# Results for crystals of two elements, density of states near the Fermi level and Fermi velocity

For 11 crystals of two elements, I calculated density of states near the Fermi level and Fermi velocity with HSE06 in the unnamed plane-wave code, and the table collects them. Before these runs, all structures were relaxed with r2SCAN.

| crystal | structure | DOS within 0.2 eV of the Fermi level (states/eV per atom) | mean Fermi velocity (×10⁵ m/s) |
|---|---|---|---|
| Pt2Si | I4/mmm | 0.2 | 12.5 |
| AlCu3 | P4/mmm | 0.2 | 12.9 |
| Ag3Sn | I4/mmm | 0.2 | 10.2 |
| Au3Pt | P-6m2 | 0.3 | 10.8 |
| TiAu | P4/nmm | 0.4 | 5.4 |
| In2Ir | antifluorite | 0.4 | 9.9 |
| InAs | rock salt | 0.5 | 8.7 |
| InPt3 | Cu3Au type | 0.6 | 4.9 |
| NiRu | P4/nmm | 1.0 | 4.9 |
| VRu | CsCl type | 1.2 | 3.9 |
| Pd3Pt | P-6m2 | 1.5 | 3.4 |

There is a tendency for Fermi velocity and density of states near the Fermi level to move in opposite directions: where the Fermi velocity is higher, the density of states near the Fermi level is usually lower. Au3Pt goes against this: its Fermi velocity is higher than that of Ag3Sn (10.8 ×10⁵ m/s against 10.2 ×10⁵ m/s), yet its density of states near the Fermi level is higher, 0.3 states/eV per atom against 0.2 states/eV per atom.